### Calculated mean nearest-neighbour distance and work function across films that contain oxygen

This table gathers 9 films that contain oxygen and gives the mean nearest-neighbour distance and work function of each, as PBEsol predicts them in the unnamed plane-wave code.

```
crystal       crystal structure                    film  mean nearest-neighbour distance (Å)  work function (eV)
VO2(110)                 rutile                  12.8 Å                               1.8291                 5.4
CuWO4(010)                 P2/c                  16.6 Å                               1.8524                 7.4
TiNbO4(100)               I-4m2                   7.8 Å                               1.8764                 3.8
TiNiO3(0001)                R-3                  13.6 Å                               1.8823                 6.7
AuO(110)                 P2_1/c                   7.8 Å                               2.0081                 6.3
SrYCoO4(100)               I4mm                   7.4 Å                               2.0173                 3.3
NbRuO2(110)                   –  8 Å, Ru at the surface                               2.0195                 4.9
CuBiTeO(100)             P4/nmm                   4.0 Å                               2.2592                 3.7
EuO(110)              rock salt                   7.0 Å                               2.3104                 2.4
```

Between EuO(110), at 2.4 eV, and CuWO4(010), at 7.4 eV, lie the work functions of all the other crystals. Where the work function is larger, the mean nearest-neighbour distance tends to be smaller. Compare TiNiO3(0001) with VO2(110). The work function is larger for TiNiO3(0001), 6.7 eV against 5.4 eV, and still the mean nearest-neighbour distance of TiNiO3(0001) is larger: 1.8823 Å against 1.8291 Å.